Calculations with HSE06@PBE in GPAW 26.7.0 provide the minimum direct gaps of the 16 crystals that contain silver shown in the table below. The crystal structures had been relaxed beforehand with rev-vdW-DF2. The mean atomic mass given in the table is not a result of the calculations but follows directly from the formula.

| crystal | mean atomic mass (u) | minimum direct gap (eV) |
|---|---|---|
| AgPO3 (R3m) | 37.37 | 3.45 |
| Ag2TeO3 (Pma2) | 65.22 | 2.80 |
| GaAgBr2Cl2 (C2/m) | 68.05 | 2.62 |
| AgCl (Cmcm) | 71.66 | 3.44 |
| LaAgNCl (R3m) | 74.06 | 3.62 |
| AgBiCl2O (Cmcm) | 80.75 | 2.64 |
| AgBiHN (R3m) | 82.97 | 1.68 |
| AgBiSCl2 (Cmcm) | 83.96 | 2.18 |
| InAgBrCl (Amm2) | 84.51 | 2.70 |
| AgBiNCl (R3m) | 91.58 | 2.12 |
| AgBiSeCl2 (Cmcm) | 93.34 | 2.16 |
| AgBiS2 (P3m1) | 95.24 | 2.44 |
| AgBiTeCl2 (Cmcm) | 103.07 | 2.62 |
| Ag2PbPI (P3m1) | 116.16 | 1.37 |
| Ag2PbAsI (P3m1) | 124.95 | 1.23 |
| Ag2PbSbI (P3m1) | 134.32 | 1.15 |

In general, the minimum direct gap decreases as the mean atomic mass increases, although the correspondence is not strict. One departure concerns AgBiTeCl2 and AgBiHN. With a mean atomic mass of 103.07 u, AgBiTeCl2 exceeds AgBiHN (82.97 u), while its minimum direct gap, at 2.62 eV, is larger than that of AgBiHN, at 1.68 eV.

Another such case is that of LaAgNCl and Ag2TeO3. The mean atomic mass of LaAgNCl, 74.06 u, is higher than that of Ag2TeO3, 65.22 u, whereas the minimum direct gap of LaAgNCl (3.62 eV) is larger than that of Ag2TeO3 (2.80 eV). In the series AgBiSCl2 2.18 eV, AgBiSeCl2 2.16 eV, AgBiTeCl2 2.62 eV, a single element is replaced by the next one down its group, but the minimum direct gap neither rises nor falls consistently. The mean minimum direct gap is 1.25 eV among the 3 crystals that contain lead and 2.65 eV among those that do not. At the extremes of the table are LaAgNCl, whose minimum direct gap of 3.62 eV is the largest minimum direct gap listed, and Ag2PbSbI, whose minimum direct gap of 1.15 eV is the smallest minimum direct gap.